## Calculated volume per atom and longitudinal speed of sound for crystals that contain mercury

For 6 crystals that contain mercury, the volume per atom and longitudinal speed of sound given below were calculated with PBE+D3(BJ) using SIESTA. The mean atomic mass was obtained from the chemical formula rather than from the calculations.

```
crystal               volume per atom (Å³)  longitudinal speed of sound (km/s)  mean atomic mass (u)
HgCdTe2 (P-4m2)                       34.2                                3.11                 142.1
ZnHgTeSe (P3m1)                       29.3                                3.25                 118.1
Zn3Hg3Te2Se3S (P31m)                  27.5                                3.41                 110.2
ZnCdHgSe3 (P3m1)                      27.6                                3.39                 102.5
ZnCdHgS3 (P3m1)                       23.8                                3.96                  79.1
ZnIn4HgS8 (F-43m)                     22.6                                4.34                  70.1
```

Ranking the crystals by volume per atom reverses their ranking by longitudinal speed of sound, with no exception. The 3 crystals that contain sulfur have a mean longitudinal speed of sound of 3.90 km/s, the others one of 3.25 km/s. Among these crystals, HgCdTe2 has the lowest longitudinal speed of sound, 3.11 km/s, while that of ZnIn4HgS8 is highest, 4.34 km/s.